For 14 crystals of space group Cmmm, the volume per atom and density were calculated with PBE, using the unnamed code. The results are given in the table below. With PBE, the calculated volumes are usually slightly too large. The densities are therefore slightly lower than measured.

```
crystal	volume per atom (Å³)	density (g/cm³)
AlB2H2	7.53	2.233
ZnH2	9.01	4.139
Be2Se	13.54	3.967
TiMo3Si8	13.73	5.649
ScNb2O3	14.27	5.405
NaTaO	14.55	8.368
TiSi	14.63	4.310
Al5P2	18.41	2.536
CdSn2O3	20.88	5.273
Ca5SiN2	21.80	2.442
ScAl2Sb2As	25.45	4.538
GaSb3	27.02	6.683
Rb3NaO2	28.96	2.976
SbSe4	31.03	4.684
```

Of the crystals in the table, NaTaO has the highest density, at 8.368 g/cm³, and AlB2H2 has the lowest, at 2.233 g/cm³. In this table, the density and the volume per atom show no clear relation to each other. To obtain the density in g/cm³, take the mean atomic mass in u, divide it by the volume per atom in Å³, and multiply the result by 1.6605. Splitting the table by whether the crystals contain aluminium gives 3 crystals with a mean density of 3.102 g/cm³, and a mean of 4.900 g/cm³ for the rest.